Computed electron affinity, mean nearest-neighbour distance and band gap of films with (11-20) faces

The following data cover 10 films with (11-20) faces. For each, the table gives the electron affinity, mean nearest-neighbour distance and band gap, calculated with PBEsol in Quantum ESPRESSO.

```
crystal             crystal structure                    film  electron affinity (eV)  mean nearest-neighbour distance (Å)  band gap (eV)
MgSnO3(11-20)                     R-3                   7.9 Å                     5.4                                2.007            1.4
AlGaIn2N4(11-20)                  R3m                   6.7 Å                     4.5                                1.943            0.9
Mg2ZnCdO4(11-20)                 R-3m                   7.7 Å                     4.2                                2.072            0.5
HgCdTe2(11-20)                      –  9 Å, Te at the surface                     4.1                                2.770            0.9
ZnHg4Se5(11-20)                   R3m                   4.3 Å                     4.1                                2.516            1.3
Cd2Hg2Te3Se(11-20)               P3m1                   6.8 Å                     4.1                                2.712            1.3
Zn2TeSe(11-20)                   P3m1                  10.3 Å                     3.7                                2.454            1.6
Al2O3(11-20)                      R3m                   7.5 Å                     3.5                                1.797            3.2
Ca2SbCl(11-20)                   P3m1                  11.4 Å                     2.8                                2.820            1.2
LiNbO2(11-20)                P6_3/mmc                   7.2 Å                     2.7                                1.979            0.3
```

No clear connection between the mean nearest-neighbour distance and the electron affinity can be seen in these data.